For 10 films with (010) faces I ran PBEsol calculations in Quantum ESPRESSO 7.5. The table shows the resulting density of states near the Fermi level and net spin moment per atom.

```
crystal          crystal structure                     film  DOS within 0.2 eV of the Fermi level (states/eV per atom)  net moment per atom (μB)
NbMn(010)                        –  11 Å, Mn at the surface                                                       1.07                     0.388
Fe3Ni(010)                    Cmmm                    5.8 Å                                                       0.90                     2.214
Ga2Fe3B10(010)                   –   8 Å, Ga at the surface                                                       0.25                     0.094
MnMo(010)                     Cmmm                   10.6 Å                                                       1.16                     0.682
MnW(010)                      Cmmm                    8.6 Å                                                       1.00                     0.700
Zr4CrN5(010)                  Immm                    4.5 Å                                                       0.43                     0.214
Co4SiGe(010)                P2_1/m                    7.4 Å                                                       1.05                     0.585
TiTaO4(010)                   Cmmm                   13.5 Å                                                       0.43                     0.118
V3Mo3S2O10(010)                  –   10 Å, S at the surface                                                       0.71                     0.207
Zr2VN3(010)                   Immm                    8.9 Å                                                       0.54                     0.002
```

The density of states near the Fermi level and the net spin moment per atom follow each other fairly well: a higher density of states near the Fermi level mostly means a larger net spin moment per atom, with some exceptions. I'd point to NbMn(010) and Fe3Ni(010) as one exception. The density of states near the Fermi level is 1.07 states/eV per atom for NbMn(010) and 0.90 states/eV per atom for Fe3Ni(010), while the net spin moment per atom is 0.388 μB for NbMn(010) and 2.214 μB for Fe3Ni(010), so the net spin moment per atom of NbMn(010) is smaller despite its higher density of states near the Fermi level.

The 3 crystals that contain manganese have a mean density of states near the Fermi level of 1.08 states/eV per atom, the others one of 0.62 states/eV per atom. I get the highest density of states near the Fermi level for MnMo(010), 1.16 states/eV per atom, and the lowest density of states near the Fermi level for Ga2Fe3B10(010), 0.25 states/eV per atom.